Computed band gaps for crystals of space group R-3m that contain oxygen

This table brings together 9 crystals of space group R-3m that contain oxygen and their band gaps. The numbers come from optB88-vdW calculations run in SIESTA 5.4.2. For the geometry, we relied on structures that had already been relaxed with PBEsol. Unlike the other columns, the mean atomic mass needs no calculation: it comes straight from the formula.

| crystal | mean atomic mass (u) | band gap (eV) |
|---|---|---|
| AlInO2 | 43.4 | 0.00 |
| AlHgO2 | 64.9 | 0.00 |
| InAgO2 | 63.7 | 0.34 |
| AlCuO2 | 30.6 | 0.62 |
| AlAgO2 | 41.7 | 1.02 |
| Mg5Hg2O7 | 45.3 | 1.20 |
| Mg2AlIn3O8 | 39.1 | 2.21 |
| Mg5Cd2O7 | 32.7 | 2.27 |
| LiGaO2 | 27.2 | 4.04 |

The band gap and the mean atomic mass mostly pull in opposite directions here: a larger band gap usually comes with a lower mean atomic mass. Not all crystals follow this pattern. The band gap is larger for Mg5Hg2O7 (1.20 eV) than for AlCuO2 (0.62 eV), whereas the mean atomic mass of Mg5Hg2O7 (45.3 u) is higher than that of AlCuO2 (30.6 u). The mean band gap is 0.77 eV among the 5 crystals that contain aluminium, compared with 1.96 eV among the rest.